Computed maximum atomic spin moment and density of states near the Fermi level of point defects in crystals that contain sulfur

Using PBEsol within GPAW 26.7.0, we calculated the maximum atomic spin moment and density of states near the Fermi level of 9 point defects in crystals that contain sulfur. The results are collected in the table.

| crystal | crystal structure | defect | max. spin moment of an atom (μB) | DOS within 0.4 eV of the Fermi level (states/eV per atom) |
|---|---|---|---|---|
| MnCu2SnS4 | I-42m | 12.5% Pd | 3.789 | 0.26 |
| CrCoS2Br2 | – | Br-on-S antisite (site 2 of 2), sheet, cell of 36 atoms | 2.635 | 0.32 |
| Ga2FeS4 | – | Sb-doped, sheet, cell of 28 atoms | 3.034 | 0.38 |
| K2TiCuS4 | P-6m2 | F-doped, cell of 32 atoms | 0.000 | 0.40 |
| Nb4MnC2S4 | P2/m | 12.5% Br | 3.543 | 0.41 |
| Cr4FeCuS8 | F-43m | 12.5% P | 2.715 | 0.54 |
| Mn2ZnS4 | spinel | Ga-doped, cell of 28 atoms | 1.901 | 0.54 |
| Co3S4 | Fd-3m | 16.7% Al | 1.036 | 0.58 |
| MnS | rock salt | 12.5% Cr | 3.789 | 0.61 |

The highest density of states near the Fermi level in the table, 0.61 states/eV per atom, belongs to MnS with 12.5% Cr, and the lowest, 0.26 states/eV per atom, to MnCu2SnS4 with 12.5% Pd. Within this table, no clear relation between the maximum atomic spin moment and the density of states near the Fermi level is apparent.